**Films with (001) faces that contain sulfur: calculated electron affinity, ionisation energy, band gap and surface energy**

This table holds the electron affinity, ionisation energy, band gap and surface energy that I calculated for 12 films with (001) faces that contain sulfur. The calculations were done with PBE in VASP 6.6.1.

\begin{tabular}{lrrrrrr}
\hline
crystal & crystal structure & film & electron affinity (eV) & ionisation energy (eV) & band gap (eV) & surface energy (J/m²) \\
\hline
BaS(001) & rock salt & 19.3 Å & 2.13 & 4.24 & 2.11 & 0.3 \\
CsGaS2(001) & C2/c & 8.3 Å & 2.65 & 5.23 & 2.58 & 0.3 \\
MgS(001) & rock salt & 13.1 Å & 2.81 & 5.52 & 2.71 & 0.4 \\
Na4SnS4(001) & P-42\_1c & 3.5 Å & 3.49 & 5.62 & 2.13 & 0.3 \\
PbS(001) & rock salt & 14.7 Å & 3.53 & 4.39 & 0.85 & 0.2 \\
Hf2S3O(001) & P2\_1 & 19.7 Å & 3.77 & 5.16 & 1.38 & 0.7 \\
Na3AsS4(001) & P-42\_1c & 10.8 Å & 4.14 & 5.98 & 1.84 & 0.2 \\
BaZrS3(001) & Pnma & 7.0 Å & 4.23 & 5.93 & 1.70 & 0.4 \\
TiCu4S4(001) & I-42m & 5.3 Å & 4.28 & 5.00 & 0.71 & 0.3 \\
Ag2SO4(001) & Fddd & 6.1 Å & 4.77 & 6.48 & 1.71 & 0.3 \\
SnS2(001) & Fd-3m & 13.2 Å & 5.16 & 5.99 & 0.83 & 0.3 \\
TiS2(001) & Fd-3m & 4.8 Å & 5.28 & 6.02 & 0.74 & 0.3 \\
\hline
\end{tabular}

I find the largest band gap for MgS(001) (2.71 eV) and the smallest for TiCu4S4(001) (0.71 eV). On the whole, a larger band gap goes with a smaller electron affinity in this table.

An exception is Ag2SO4(001): its band gap (1.71 eV) is larger than that of PbS(001) (0.85 eV), yet its electron affinity (4.77 eV) is larger than that of PbS(001) (3.53 eV). I also find the tendency broken by MgS(001) and BaS(001). The band gap of MgS(001) is larger, 2.71 eV compared with 2.11 eV, but its electron affinity of 2.81 eV is larger than the 2.13 eV of BaS(001). With band gaps of 2.11 eV and 2.13 eV, BaS(001) and Na4SnS4(001) are nearly alike in this respect, but not in electron affinity, which is 2.13 eV and 3.49 eV.